# Transverse speed of sound and minimum optical phonon frequency of crystals that contain oxygen

For 9 crystals that contain oxygen I computed transverse speed of sound and minimum optical phonon frequency at the PET-MAD-S 1.6 level in UPET. The table gives the values.

```
crystal                    transverse speed of sound (km/s)  min. optical phonon at Γ (cm⁻¹)
ZnSiO3 (R3c)                                            5.2                              125
MoO3 (ReO3 type)                                        5.0                             −343
SrSnO3 (cubic perovskite)                               4.0                               84
WGeO4 (Cmmm)                                            4.0                              137
Ta3VO10 (P-4)                                           2.7                               56
Zr3HfO8 (C222)                                          2.3                              110
AlHgW2O8 (C2/c)                                         2.4                               54
HfWO5 (Pmma)                                            3.2                             −256
NaLiTa2O4 (P-3m1)                                       3.4                               56
```

I find the highest minimum optical phonon frequency for WGeO4 (137 cm⁻¹) and the lowest for MoO3 (−343 cm⁻¹). I see no clear relation between the transverse speed of sound and the minimum optical phonon frequency in this table. In the phonon table, I list imaginary frequencies as negative numbers. Wherever one appears, the structure is not stable in this form.